This entry collects the effective electron mass, mean nearest-neighbour distance, density and effective hole mass of 18 crystals that contain arsenic. All values come from PBEsol calculations run in ABINIT.

| crystal | structure | electron mass (mₑ) | mean nearest-neighbour distance (Å) | density (g/cm³) | hole mass (mₑ) |
|---|---|---|---|---|---|
| Ga6AsN5 | P31m | 0.126 | 1.9920 | 6.1 | 0.343 |
| BAs | zinc blende | 0.290 | 2.0650 | 5.3 | 0.231 |
| Al2GaAsP2 | P3m1 | 0.328 | 2.3784 | 3.4 | 0.267 |
| Al4AsP3 | P-43m | 0.292 | 2.3833 | 2.7 | 0.310 |
| Ga2AsP | P-4m2 | 0.070 | 2.3888 | 4.8 | 0.142 |
| Al2AsP | R3m | 0.312 | 2.3938 | 3.1 | 0.276 |
| Al3GaIn2As3P3 | Cm | 0.100 | 2.4156 | 4.2 | 0.207 |
| Ga2In2AsP3 | Pm | 0.061 | 2.4232 | 4.8 | 0.139 |
| GaAl3As4 | P3m1 | 0.097 | 2.4545 | 4.1 | 0.210 |
| Al4SbAs3 | I-42m | 0.183 | 2.4849 | 3.9 | 0.210 |
| Al4SbAs3 | P-43m | 0.145 | 2.4974 | 3.9 | 0.197 |
| Al3GaSb2As2 | Pm | 0.091 | 2.5099 | 4.4 | 0.145 |
| In5AsP4 | Imm2 | 0.028 | 2.5536 | 4.9 | 0.076 |
| Al3InSb3As | R3m | 0.142 | 2.5878 | 4.6 | 0.152 |
| SrZn2AsP | P3m1 | 0.165 | 2.5882 | 5.2 | 0.169 |
| Ca3AsCl3 | Pm-3m | 0.417 | 2.8433 | 2.7 | 0.378 |
| BaMg2BiAs | C2/m | 0.341 | 2.8943 | 5.2 | 0.161 |
| Ba2Mg4Bi3As | Cm | 0.060 | 2.9514 | 5.6 | 0.130 |

As a rule, though with exceptions, a crystal whose effective electron mass is larger also has a larger effective hole mass. Among the crystals that break the pattern are BaMg2BiAs and Ga6AsN5, where a larger effective electron mass for BaMg2BiAs (0.341 mₑ against 0.126 mₑ) goes with a smaller effective hole mass (0.161 mₑ against 0.343 mₑ). The calculations leave open whether all of these crystals can be prepared, and some of them exist only as computed structures.